# Results for crystals that contain manganese: elastic constant C33, density, elastic constant C11 and band gap

We calculated the elastic constant C33, density, elastic constant C11 and band gap of 10 crystals that contain manganese with r2SCAN, using the unnamed code, and collect the results here.

```
crystal              C33 (GPa)  density (g/cm³)  C11 (GPa)  band gap (eV)
Mn2N (P-31m)            380.79             6.89      362.8           0.00
La2MnNiO6 (R-3)         304.88             7.01      278.6           1.66
V7Mn (I4/mmm)           301.83             6.68      233.4           0.00
V2MnCoSb2 (R3m)         253.59             7.91      250.9           0.36
La2MnCdO6 (R-3)         235.12             6.96      244.2           2.54
Zr12MnNiTe4 (P-62m)     184.15             7.46      199.7           0.00
Mn3CdGe2 (P6/mmm)       153.71             6.70      110.5           0.00
BaSrMn2F12 (R-3m)       137.96             4.48       97.6           3.39
MnNiF6 (R-3)            119.65             4.14       81.0           1.89
MnCoF6 (R-3)            104.97             4.00       68.9           0.82
```

Of all the crystals listed, Mn2N has the highest elastic constant C33 (380.79 GPa) and MnCoF6 the lowest (104.97 GPa). As a rule, the elastic constant C11 is higher where the elastic constant C33 is higher, with some exceptions. The trend does not hold for V7Mn and V2MnCoSb2. With 301.83 GPa against 253.59 GPa, V7Mn has the higher elastic constant C33, and still its elastic constant C11, at 233.4 GPa, is lower than that of V2MnCoSb2, at 250.9 GPa. Taking only the 3 crystals that contain fluorine, the mean elastic constant C33 is 120.86 GPa. The remaining crystals average 259.15 GPa.